For 9 crystals that contain magnesium I calculated the transverse speed of sound, volume per atom and bulk modulus with MACE-MPA-0, running the calculations in MACE. The results are in the table that follows.

| crystal | structure | transverse speed of sound (km/s) | volume per atom (Å³) | bulk modulus (GPa) |
|---|---|---|---|---|
| Mg4HfSnO8 | P2/m | 3.85 | 11.617 | 143.3 |
| K2MgO2 | Immm | 2.22 | 18.675 | 33.4 |
| MgSnPb2Te4 | P2/m | 1.72 | 32.639 | 38.6 |
| Mg2Zn5O7 | R3m | 3.07 | 12.365 | 125.9 |
| MgCdGe2As4 | P222_1 | 2.05 | 25.977 | 54.5 |
| MgHgS2 | R3m | 1.87 | 25.148 | 52.9 |
| Mg3Hg5O8 | Pm | 1.56 | 15.815 | 86.1 |
| Mg2NiO3 | Immm | 4.77 | 9.611 | 156.9 |
| MgCd2HgSe4 | Pmm2 | 1.61 | 29.658 | 39.7 |

As a tendency, the volume per atom falls as the bulk modulus rises in this table. The tendency does not hold for MgCdGe2As4 and K2MgO2. The bulk modulus of MgCdGe2As4 is 54.5 GPa and that of K2MgO2 is 33.4 GPa, but the volume per atom of MgCdGe2As4, 25.977 Å³, is larger than the 18.675 Å³ of K2MgO2.